Computed density, mean nearest-neighbour distance and formation energy of crystals of space group Imm2

This entry collects density, mean nearest-neighbour distance and formation energy of 14 crystals of space group Imm2, each obtained with PET-OMat-S in UPET.

| crystal | density (g/cm³) | mean nearest-neighbour distance (Å) | formation energy (eV/atom) |
|---|---|---|---|
| CoRhRu | 11.341 | 2.580 | 0.10 |
| La2Pt2SiGe | 9.294 | 2.703 | −1.13 |
| CoNiCu2 | 9.004 | 2.484 | 0.11 |
| TaNbP2 | 8.686 | 2.541 | −0.95 |
| TiTaVB3 | 7.724 | 2.205 | −0.48 |
| V4Fe4N | 7.248 | 2.044 | −0.20 |
| LaZnCu | 6.959 | 2.787 | −0.30 |
| ZnCd2Hg2Te5 | 6.283 | 2.820 | −0.33 |
| GaSbTe2S | 5.902 | 2.874 | −0.05 |
| SiGe4Sn4C | 5.372 | 2.433 | 0.31 |
| Ge3TeSeS | 5.153 | 2.650 | −0.15 |
| MnZnCdSe3 | 4.944 | 2.547 | −0.57 |
| GaIn2AsP2 | 4.730 | 2.517 | −0.26 |
| AlGa2AsP2 | 3.860 | 2.397 | −0.45 |

The table gives no sign of a systematic relation between mean nearest-neighbour distance and density.